Listed here are 12 crystals of space group I-42m together with their formation energy, mean nearest-neighbour distance and effective hole mass, each value having been calculated at the r2SCAN level in the unnamed code.

| crystal | formation energy (eV/atom) | mean nearest-neighbour distance (Å) | hole mass (mₑ) |
|---|---|---|---|
| In4SbAsP2 | -0.316 | 2.6229 | 0.073 |
| Ga4GeSb2Te | -0.233 | 2.5366 | 0.074 |
| Ga4SbAsP2 | -0.390 | 2.4314 | 0.156 |
| Al4SbAsP2 | -0.554 | 2.4412 | 0.294 |
| BeAl2SiP4 | -0.571 | 2.2586 | 0.354 |
| Mg2GaAgTe4 | -0.687 | 2.6986 | 0.394 |
| Mg2ZnCdSe4 | -1.129 | 2.5150 | 0.408 |
| Cu2HgSiS4 | -0.514 | 2.2395 | 0.462 |
| ZrHf2SnSe8 | -1.046 | 2.6202 | 0.494 |
| K2AlInTe4 | -0.925 | 2.9161 | 0.651 |
| SrZrAl2O6 | -3.301 | 1.9785 | 1.015 |
| VCu3O4 | -1.341 | 1.8592 | 1.855 |

The effective hole mass ranges from 0.073 mₑ for In4SbAsP2 to 1.855 mₑ for VCu3O4. As a rule, those crystals whose effective hole mass is larger have a formation energy that is lower. Not every crystal fits. Cu2HgSiS4 has a larger effective hole mass than BeAl2SiP4 (0.462 mₑ against 0.354 mₑ), but a higher formation energy (-0.514 eV/atom against -0.571 eV/atom).